**Calculated maximum zone-centre phonon frequency without LO shift and mean nearest-neighbour distance of crystals that contain titanium**

This section turns to 12 crystals that contain titanium, whose maximum zone-centre phonon frequency without LO shift and mean nearest-neighbour distance were computed with PET-OMat-S as implemented in UPET and are listed in the table that follows. Unlike the other columns, the mean atomic mass is not calculated but simply follows from the formula of each crystal.

```
crystal,structure,"max. phonon at Γ, no LO shift (cm⁻¹)",mean atomic mass (u),mean nearest-neighbour distance (Å)
TiBi,NiAs type,207.3,128.42,2.907
TiMo,CsCl type,243.0,71.91,2.737
Ti2Al3Co3,R3m,332.6,44.18,2.603
Ti2SiGe,Pmmm,355.0,49.11,2.634
TiAl4Co,R-3m,355.4,35.79,2.498
TiNb2Co8Mo,P-4m2,364.3,66.76,2.484
HfTiMo2Si4,Pmm2,409.1,66.32,2.593
Ti2TaNiSi4,Pm,455.1,55.96,2.418
CaTiO3,R3m,617.1,27.19,1.984
Ti2NbWO8,Pm,695.0,41.71,1.992
Gd2TiCoO6,Fm-3m,700.1,51.73,2.083
Ti2NbVO8,Pmmm,739.6,30.63,1.986
```

Of all the crystals listed, Ti2NbVO8 shows the highest maximum zone-centre phonon frequency without LO shift (739.6 cm⁻¹), while the lowest maximum zone-centre phonon frequency without LO shift belongs to TiBi (207.3 cm⁻¹). On the whole, crystals with a higher maximum zone-centre phonon frequency without LO shift tend to have a smaller mean nearest-neighbour distance, although the tendency is not without exceptions.

Gd2TiCoO6 runs against this tendency: its maximum zone-centre phonon frequency without LO shift of 700.1 cm⁻¹ is higher than that of CaTiO3 (617.1 cm⁻¹), yet its mean nearest-neighbour distance, 2.083 Å, is larger than the 1.984 Å found for CaTiO3. Averaging the maximum zone-centre phonon frequency without LO shift separately gives 688.0 cm⁻¹ for the 4 crystals that contain oxygen and 340.2 cm⁻¹ for the rest of the table.